## Comparing longitudinal speed of sound, shear modulus and mean nearest-neighbour distance across crystals of space group P3m1

Below are 11 crystals of space group P3m1. Their longitudinal speed of sound, shear modulus and mean nearest-neighbour distance come from calculations with PET-MAD-S 1.6, run in UPET 0.3.1.

\begin{tabular}{lrrr}
\hline
crystal & longitudinal speed of sound (km/s) & shear modulus (GPa) & mean nearest-neighbour distance (Å) \\
\hline
VW2CN2 & 6.50 & 181.7 & 2.14 \\
B3P2N & 11.42 & 146.6 & 1.77 \\
YScAlN3 & 8.42 & 121.6 & 2.22 \\
ReWMoO9 & 7.73 & 114.6 & 1.87 \\
HfMoC & 5.16 & 69.7 & 2.18 \\
Al4In2PN5 & 7.18 & 60.1 & 1.95 \\
Al3SbAs2 & 5.24 & 34.5 & 2.50 \\
ZnSnAs2 & 4.19 & 30.3 & 2.52 \\
La2Au2GePb & 3.14 & 25.1 & 2.90 \\
Mg2PCl & 6.08 & 21.2 & 2.50 \\
Sr3CaMg8 & 4.65 & 16.8 & 3.37 \\
\hline
\end{tabular}

The mean nearest-neighbour distance and the shear modulus tend to move in opposite directions. A crystal with a larger mean nearest-neighbour distance usually has a lower shear modulus. The tendency does not hold everywhere. Take YScAlN3 and Al4In2PN5. The mean nearest-neighbour distance of YScAlN3 is 2.22 Å and that of Al4In2PN5 is 1.95 Å, so YScAlN3 has the larger mean nearest-neighbour distance. Even so, the shear modulus of YScAlN3 is higher than that of Al4In2PN5, 121.6 GPa compared with 60.1 GPa. A further exception comes from VW2CN2 and ReWMoO9. Here VW2CN2 has a larger mean nearest-neighbour distance of 2.14 Å, while ReWMoO9 has 1.87 Å. Even so, the shear modulus of VW2CN2 is higher: 181.7 GPa against 114.6 GPa. Of all the crystals here, VW2CN2 has the highest shear modulus, with 181.7 GPa. The lowest shear modulus is found for Sr3CaMg8, with 16.8 GPa.